**Band gap, volume per atom and effective electron mass of crystals that contain arsenic**

Computed with LDA (CP2K): band gap, volume per atom and effective electron mass for 6 crystals that contain arsenic.

| crystal | band gap (eV) | volume per atom (Å³) | electron mass (mₑ) |
|---|---|---|---|
| AsP2H5O10 (P-1) | 4.087 | 9.19 | 1.187 |
| B4AsN3 (P-6m2) | 0.368 | 10.95 | 0.076 |
| AsNO (I2_12_12_1) | 2.681 | 14.28 | 0.906 |
| Al4GaAs5 (R3m) | 1.305 | 22.30 | 0.100 |
| As4Te4SeS (P2/m) | 0.499 | 25.04 | 0.085 |
| Ca6As3P (R-3m) | 0.745 | 30.15 | 0.526 |

Crystals with a larger band gap mostly have a larger effective electron mass too. Al4GaAs5 and Ca6As3P go against this: Al4GaAs5 has the larger band gap (1.305 eV vs 0.745 eV), yet its effective electron mass is smaller (0.100 mₑ vs 0.526 mₑ). At 4.087 eV, the band gap of AsP2H5O10 is the largest here. The band gap of B4AsN3, 0.368 eV, is the smallest.